### Nitrogen-doped crystals that contain oxygen: calculated maximum gap near the Fermi level and maximum atomic spin moment

For 10 nitrogen-doped crystals that contain oxygen I calculated the maximum gap near the Fermi level and maximum atomic spin moment with r2SCAN in VASP. The results are in the table that follows.

<table>
<tr><th>crystal</th><th>crystal structure</th><th>defect</th><th>max. gap near the Fermi level (eV)</th><th>max. spin moment of an atom (μB)</th></tr>
<tr><td>VS2O8</td><td>R3</td><td>N-doped, cell of 33 atoms</td><td>0.665</td><td>1.03</td></tr>
<tr><td>CuPb2TeO6</td><td>I4/m</td><td>N-doped, cell of 50 atoms</td><td>0.825</td><td>0.67</td></tr>
<tr><td>ScAlIn2O6</td><td>P-6m2</td><td>N-doped, cell of 30 atoms</td><td>2.333</td><td>0.59</td></tr>
<tr><td>LiNbO3</td><td>R3c</td><td>N-doped, cell of 40 atoms</td><td>1.567</td><td>0.57</td></tr>
<tr><td>ScAl2GaO6</td><td>Imm2</td><td>N-doped, cell of 40 atoms</td><td>2.269</td><td>0.56</td></tr>
<tr><td>K6Si2O7</td><td>P2_1/c</td><td>N-doped, cell of 30 atoms</td><td>1.946</td><td>0.55</td></tr>
<tr><td>Ta2O5</td><td>Cmmm</td><td>N-doped, cell of 28 atoms</td><td>1.707</td><td>0.54</td></tr>
<tr><td>Mg2SiO4</td><td>P-3m1</td><td>N-doped, cell of 42 atoms</td><td>4.567</td><td>0.52</td></tr>
<tr><td>Sc2AlGaO6</td><td>Cm</td><td>N-doped, cell of 40 atoms</td><td>1.869</td><td>0.52</td></tr>
<tr><td>ThO2</td><td>fluorite</td><td>N-doped, cell of 24 atoms</td><td>4.147</td><td>0.46</td></tr>
</table>

I find the largest maximum gap near the Fermi level for N-doped Mg2SiO4, 4.567 eV, and the smallest maximum gap near the Fermi level for N-doped VS2O8, 0.665 eV. Maximum gap near the Fermi level and maximum atomic spin moment broadly move in opposite directions. Most crystals with a larger maximum gap near the Fermi level have a smaller maximum atomic spin moment. An example against the trend: N-doped ScAlIn2O6 has a larger maximum gap near the Fermi level than N-doped Ta2O5, 2.333 eV compared with 1.707 eV, and still a larger maximum atomic spin moment, 0.59 μB compared with 0.54 μB.